Calculated minimum direct gap and ionisation energy of films that contain calcium

The values in this table are calculated minimum direct gap and ionisation energy for 6 films that contain calcium, obtained with HISS as implemented in the unnamed code. Geometries were taken from a prior relaxation with HSE06.

| crystal | crystal structure | film | minimum direct gap (eV) | ionisation energy (eV) |
|---|---|---|---|---|
| SrCa4O5(010) | C2/m | 5.1 Å | 3.1 | 4.381 |
| Ca2PN3(001) | Cmce | 5.6 Å | 3.6 | 5.035 |
| CaMoO4(101) | I4_1/a | 9.5 Å | 6.1 | 7.922 |
| CaWO4(101) | I4_1/a | 14.2 Å | 6.7 | 7.959 |
| Ca2Ge3O8(110) | C2/m | 15.4 Å | 5.9 | 8.575 |
| CaF2(311) | fluorite | 16.3 Å | 8.6 | 9.681 |

Crystals with a larger minimum direct gap mostly have a higher ionisation energy as well. The tendency does not hold for CaMoO4(101) and Ca2Ge3O8(110). Although the minimum direct gap of CaMoO4(101), 6.1 eV, is larger than that of Ca2Ge3O8(110), 5.9 eV, its ionisation energy of 7.922 eV is lower than the 8.575 eV of Ca2Ge3O8(110). The highest ionisation energy in the table belongs to CaF2(311), at 9.681 eV, and the lowest to SrCa4O5(010), at 4.381 eV.